A data brief on crystals that contain aluminium: density and density of states near the Fermi level

The table below gives the density and density of states near the Fermi level of 14 crystals that contain aluminium, calculated with PBEsol in CP2K. The mean atomic mass in the table follows from the chemical formula alone.

```
crystal            density (g/cm³)  DOS within 0.2 eV of the Fermi level (states/eV per atom)  mean atomic mass (u)
TaAl3 (I4/mmm)                 6.9                                                        0.2                    65
LiAl2Pd (Heusler)              5.0                                                        0.2                    42
Al5CuPt (Cm)                   6.1                                                        0.3                    56
Al3Cu (C2/m)                   4.0                                                        0.3                    36
Al3Ni4Sn (Im-3m)               7.0                                                        0.4                    54
Al3Cu (R-3m)                   4.0                                                        0.4                    36
Al5Ni3CuRh (P4mm)              6.4                                                        0.4                    48
AlAuTe2 (P-3m1)                8.2                                                        0.4                   120
Al4Ni2IrRu (Pmm2)              8.5                                                        0.4                    65
AlNiCu2 (P4/mmm)               7.6                                                        0.5                    53
NbAlCuRu (Pmmm)                8.2                                                        0.5                    71
Ti2AlGa (Pmmm)                 5.1                                                        0.8                    48
VAlNi2 (Heusler)               6.9                                                        1.0                    49
AlCuRu2 (Heusler)              9.3                                                        1.2                    73
```

As a rule, the density is higher where the mean atomic mass is higher, though the trend is not strict. Compare TaAl3 with AlNiCu2: the mean atomic mass is 65 u for TaAl3 and 53 u for AlNiCu2, so TaAl3 has the higher mean atomic mass. Its density, however, is lower, 6.9 g/cm³ against 7.6 g/cm³. Although the atoms of TaAl3 are heavier than those of AlNiCu2, TaAl3 is less dense. Its volume per atom of 15.7 Å³, compared with 11.6 Å³, more than offsets the extra mass. Taking only the 3 crystals that contain ruthenium, the density averages 8.7 g/cm³. The remaining crystals average 6.1 g/cm³.